### Calculated Debye temperature, Poisson's ratio, Young's modulus and lattice parameter a of crystals of the CsCl type

Here the calculated Debye temperature, Poisson's ratio, Young's modulus and lattice parameter a are shown for 19 crystals of the CsCl type. The values come from PBE calculations carried out in the unnamed plane-wave code.

```
crystal  elastic Debye temperature (K)  Poisson's ratio  Young's modulus (GPa)   a (Å)
MnCo                               528             0.27                 269.90  2.8531
AlRu                               512             0.28                 271.43  3.0037
AlRh                               472             0.30                 236.76  3.0013
TiCo                               454             0.32                 182.55  2.9855
LiMg                               439             0.23                  41.57  3.4326
WMo                                400             0.30                 346.90  3.1718
FeMo                               372             0.36                 177.18  3.0083
MoSb                               370             0.28                 217.84  3.3225
AlIr                               364             0.33                 240.11  3.0158
ScCu                               358             0.30                 105.00  3.2581
YZn                                284             0.27                  83.98  3.5800
ScAg                               261             0.34                  75.88  3.4371
YRh                                260             0.35                  95.49  3.4323
ScPt                               249             0.36                 114.07  3.3017
LaMg                               231             0.24                  52.44  3.9668
YHg                                189             0.32                  68.99  3.7284
SrHg                               157             0.25                  42.52  4.0111
TiNb                               146             0.47                  24.49  3.2670
ZnPb                                72             0.46                  10.30  3.6601
```

The lattice parameter a ranges from 2.8531 Å for MnCo to 4.0111 Å for SrHg. As a general tendency, the lattice parameter a and the Debye temperature move in opposite directions: crystals whose lattice parameter a is larger usually have a lower Debye temperature.

This does not hold for YZn and TiNb. Although YZn has the larger lattice parameter a of the two (3.5800 Å against 3.2670 Å), its Debye temperature is higher, at 284 K against 146 K. For ScCu the lattice parameter a is 3.2581 Å, and for TiNb it is 3.2670 Å, which is almost the same. The Debye temperature, on the other hand, is 358 K for ScCu and 146 K for TiNb. The 3 crystals that contain aluminium have a mean lattice parameter a of 3.0069 Å, against 3.4010 Å for the rest.